## Calculated formation energy and volume per atom of crystals of space group P6_3/mmc that contain nickel

For 16 crystals of space group P6_3/mmc that contain nickel, the table lists formation energy and volume per atom as calculated at the PBE level in VASP 6.6.1. The mean atomic mass is not a calculated result but follows directly from the formula. The densities are likely slightly too low, since PBE usually gives volumes slightly larger than measured.

```
crystal      formation energy (eV/atom)  volume per atom (Å³)  mean atomic mass (u)
Ni2Pd                             0.163                  12.8                 74.60
NiSb                              0.041                  21.4                 90.23
InNiAu                            0.019                  17.2                123.49
LaMg2Ni6Cu3                      -0.222                  14.1                 60.86
Ni2SiGe2                         -0.227                  14.4                 58.15
HoAl9Ni                          -0.235                  17.5                 42.41
Ni3W2Si                          -0.293                  12.2                 95.31
LaInNi5                          -0.294                  15.1                 78.17
Nb2GaNi3                         -0.303                  13.6                 71.94
PrNi5Sn                          -0.319                  14.8                 79.01
Ta2Ni3Ge                         -0.329                  13.4                101.77
Zr2MnNi3                         -0.349                  14.4                 68.91
Al5Ni2                           -0.419                  14.3                 36.04
Ta2Ni3Si                         -0.470                  13.0                 94.34
DyNiAs                           -1.061                  18.2                 98.70
TmNiP                            -1.231                  16.4                 86.20
```

I see no clear relation between volume per atom and mean atomic mass in this table.